**The minimum direct gaps of some crystals that contain magnesium**

For 19 crystals that contain magnesium, we worked out the minimum direct gaps. The method was WC, and the program was FLEUR MaX-R8.1. The table shows the values. The relaxation of the structures was done beforehand, with r2SCAN. We did not calculate the mean atomic mass. It comes directly from the formula of each crystal.

| crystal | structure | mean atomic mass (u) | minimum direct gap (eV) |
|---|---|---|---|
| MgCdSe2 | P-3m1 | 73.66 | 0.6 |
| Mg2TeSe | R-3m | 63.80 | 1.3 |
| Mg3Sb2 | P-3m1 | 63.29 | 1.1 |
| Ba2MgWO6 | Fm-3m | 57.88 | 2.9 |
| NaMgSb | P4/nmm | 56.35 | 1.2 |
| MgCd3O4 | P-4m2 | 53.19 | 0.2 |
| Mg3As2 | P-3m1 | 44.55 | 0.9 |
| Mg2SeS | R-3m | 39.91 | 2.7 |
| Ca2MgWO6 | Fm-3m | 38.43 | 2.8 |
| MgMoN2 | P6_3/mmc | 37.07 | 1.6 |
| MgZn3O4 | Cmmm | 35.56 | 1.3 |
| RbMgF3 | cubic perovskite | 33.35 | 7.4 |
| MgZnO2 | R3m | 30.42 | 1.6 |
| MgGeO3 | Cmcm | 28.99 | 2.9 |
| MgSc4ZnO8 | F-43m | 28.39 | 3.5 |
| MgAl2O4 | spinel | 20.32 | 5.3 |
| MgHCl | P6_3/mmc | 20.25 | 3.0 |
| MgH2 | Pa-3 | 8.77 | 3.2 |
| MgH2 | Pnma | 8.77 | 3.4 |

The largest minimum direct gap belongs to RbMgF3, with 7.4 eV. The smallest minimum direct gap belongs to MgCd3O4, with 0.2 eV. The minimum direct gap and the mean atomic mass tend to move in opposite directions. A crystal with a larger minimum direct gap usually has a lower mean atomic mass. Compare Ba2MgWO6 with MgZn3O4. The minimum direct gap is larger for Ba2MgWO6 (2.9 eV) than for MgZn3O4 (1.3 eV). But the mean atomic mass of Ba2MgWO6 (57.88 u) is higher than that of MgZn3O4 (35.56 u). RbMgF3 and MgHCl do not follow the trend either. The mean atomic mass of RbMgF3 (33.35 u) is higher than the mean atomic mass of MgHCl (20.25 u). This is even though the minimum direct gap of RbMgF3 (7.4 eV) is larger than that of MgHCl (3.0 eV).